# Results for point defects in crystals that contain tungsten: maximum gap near the Fermi level and substitution energy

The table lists maximum gap near the Fermi level and substitution energy for 10 point defects in crystals that contain tungsten, all calculated with PBE in GPAW.

| crystal | crystal structure | defect | max. gap near the Fermi level (eV) | substitution energy (eV) |
|---|---|---|---|---|
| WMoO6 | P4mm | Nb-doped, −1.5% biaxial strain in the (001) plane, cell of 32 atoms | 0.4 | -0.05 |
| WSBr | F-43m | Re-doped, cell of 24 atoms | 0.4 | 1.05 |
| W3MoO12 | Amm2 | N-doped, cell of 32 atoms | 0.5 | 4.60 |
| WO3 | Im-3 | Nb-doped, cell of 32 atoms | 0.5 | -0.08 |
| WTe2 | – | Mo-doped, sheet, cell of 36 atoms | 1.0 | -0.62 |
| Na3WN3 | Cc | Ca-doped, cell of 28 atoms | 1.5 | -1.00 |
| WS2 | – | V-doped, sheet, cell of 36 atoms | 1.6 | 0.09 |
| WTeO6 | R-3 | Nb-doped, +1% biaxial strain in the (0001) plane, cell of 32 atoms | 1.6 | -0.02 |
| Ba2MgWO6 | Fm-3m | Nb-doped, cell of 40 atoms | 2.9 | 0.44 |
| CaWO4 | I4_1/a | Nb-doped, cell of 24 atoms | 3.8 | 0.90 |

The maximum gap near the Fermi level and the substitution energy did not follow each other in any clear way here.